### Crystals of space group R3 that contain molybdenum: band gaps

Calculations with PBE in CP2K gave the band gaps of 10 crystals of space group R3 that contain molybdenum, which are listed here. The mean atomic mass in the table is taken from the chemical formula, not from the calculations.

<table>
<tr><th>crystal</th><th>mean atomic mass (u)</th><th>band gap (eV)</th></tr>
<tr><td>Li2ZrMoO6</td><td>30</td><td>2.66</td></tr>
<tr><td>Li2TiMoO6</td><td>25</td><td>2.64</td></tr>
<tr><td>Li2MoSnO6</td><td>32</td><td>2.10</td></tr>
<tr><td>Na2TiMoO6</td><td>29</td><td>2.02</td></tr>
<tr><td>Na2ZrMoO6</td><td>33</td><td>1.95</td></tr>
<tr><td>Na2HfMoO6</td><td>42</td><td>1.68</td></tr>
<tr><td>Ag6MoSiO8</td><td>56</td><td>0.82</td></tr>
<tr><td>WMo</td><td>140</td><td>0.00</td></tr>
<tr><td>TaWMoP3</td><td>92</td><td>0.00</td></tr>
<tr><td>TaWMoN3</td><td>84</td><td>0.00</td></tr>
</table>

Moving down the group in the series Na2TiMoO6 2.02 eV, Na2ZrMoO6 1.95 eV, Na2HfMoO6 1.68 eV, the band gap drops at each step. Where the band gap is larger, the mean atomic mass is usually lower. The tendency does not hold for Li2ZrMoO6 and Li2TiMoO6. Although Li2ZrMoO6 has the larger band gap, 2.66 eV compared with 2.64 eV, its mean atomic mass of 30 u is higher than the 25 u of Li2TiMoO6. The 7 crystals that contain oxygen have a mean band gap of 1.98 eV, the others one of 0.00 eV.